### Calculated densities of states near the Fermi level of crystals that contain oxygen

We calculated the densities of states near the Fermi level of 9 crystals that contain oxygen with LDA, using FLEUR MaX-R8.1, and the results are collected in the following table. Only the mean atomic mass is taken directly from the formula rather than from the calculations.

```
crystal,structure,mean atomic mass (u),DOS within 0.2 eV of the Fermi level (states/eV per atom)
Nd2CuO4,I4/mmm,59.43,2.805
NiO,P6_3/mmc,37.35,0.916
V2CO,R-3m,32.47,0.515
NbWO4,Cmmm,56.79,0.462
LuFeAsO,P4/nmm,80.43,0.461
LaFeAsO,P4/nmm,71.42,0.460
MgCuO2,I4_1/amd,29.96,0.412
HfMoCO,P3m1,75.61,0.384
SrNbSeO2,P4/mmm,58.30,0.304
```

In the present data, the mean atomic mass gives no reliable indication of the density of states near the Fermi level. The highest density of states near the Fermi level in the table is that of Nd2CuO4, at 2.805 states/eV per atom, whereas SrNbSeO2, at 0.304 states/eV per atom, has the lowest. For Nd2CuO4 and SrNbSeO2, the mean atomic mass is almost equal (59.43 u and 58.30 u), but the density of states near the Fermi level is 2.805 states/eV per atom and 0.304 states/eV per atom, respectively.